Crystals that contain tin: longitudinal speed of sound, shear modulus and density

For each of 10 crystals that contain tin, the table gives longitudinal speed of sound, shear modulus and density. These are SevenNet-l3i5 results obtained with SevenNet.

```
crystal            longitudinal speed of sound (km/s)  shear modulus (GPa)  density (g/cm³)
Cu2HgSnTe4 (Ama2)                               3.059                13.89            6.398
SiSn2Pb (R3m)                                   3.167                12.03            5.729
PtSn3Se2S6 (C2)                                 3.353                17.71            5.160
NiCuPd2Sn4 (C2/m)                               3.617                15.98            8.651
TaGeSnC (P3m1)                                  3.835                19.96            8.236
MgAg2SnS4 (Ama2)                                4.073                13.97            4.104
CaZrCu2Sn2 (R3m)                                4.091                29.58            6.345
V6InSn (Pm-3)                                   5.254                32.85            7.242
SiSnPb2O8 (P2)                                  5.288                53.69            7.814
MgAl4SnO8 (C2/m)                                7.881                71.78            4.164
```

Of the crystals listed, NiCuPd2Sn4 has the highest density and MgAg2SnS4 the lowest. For these crystals, shear modulus and density are not related in any evident way. For Cu2HgSnTe4 and MgAg2SnS4, shear modulus is almost the same (13.89 GPa, 13.97 GPa), while density is clearly not (6.398 g/cm³, 4.104 g/cm³).